For 15 crystals of space group R-3c, the table gives the effective electron mass and minimum direct gap as we calculate them with r2SCAN, using VASP 6.6.1. A relaxation with PBEsol provides the crystal structures for these calculations. The column of mean atomic masses needs no calculation, since the formula fixes it.

| crystal | mean atomic mass (u) | electron mass (mₑ) | minimum direct gap (eV) |
|---|---|---|---|
| PtPb4O6 | 101.81 | 0.40 | 0.6 |
| Ga2S3 | 47.13 | 0.11 | 1.4 |
| Cr2O3 | 30.40 | 2.70 | 2.5 |
| AlInO3 | 37.96 | 0.31 | 2.8 |
| AlBiO3 | 56.79 | 0.44 | 3.1 |
| ZnSiO3 | 28.29 | 0.33 | 3.4 |
| LuYO3 | 62.37 | 0.49 | 3.7 |
| AlGaO3 | 28.94 | 0.34 | 3.8 |
| YScO3 | 36.37 | 0.72 | 4.4 |
| LaAlO3 | 42.78 | 0.79 | 4.6 |
| GaBO3 | 25.71 | 0.56 | 5.0 |
| ZnCO3 | 25.08 | 0.70 | 5.3 |
| YAlO3 | 32.78 | 1.02 | 5.8 |
| CaCO3 | 20.02 | 1.90 | 5.8 |
| AlBO3 | 17.16 | 0.95 | 6.9 |

Of all entries, AlBO3 shows the largest minimum direct gap (6.9 eV) and PtPb4O6 the smallest minimum direct gap (0.6 eV). We see minimum direct gap and mean atomic mass move in opposite directions in most rows: a crystal with a larger minimum direct gap usually has a lower mean atomic mass. LuYO3 and Cr2O3 go against this tendency: LuYO3 has the larger minimum direct gap (3.7 eV against 2.5 eV), yet its mean atomic mass is higher, 62.37 u against 30.40 u.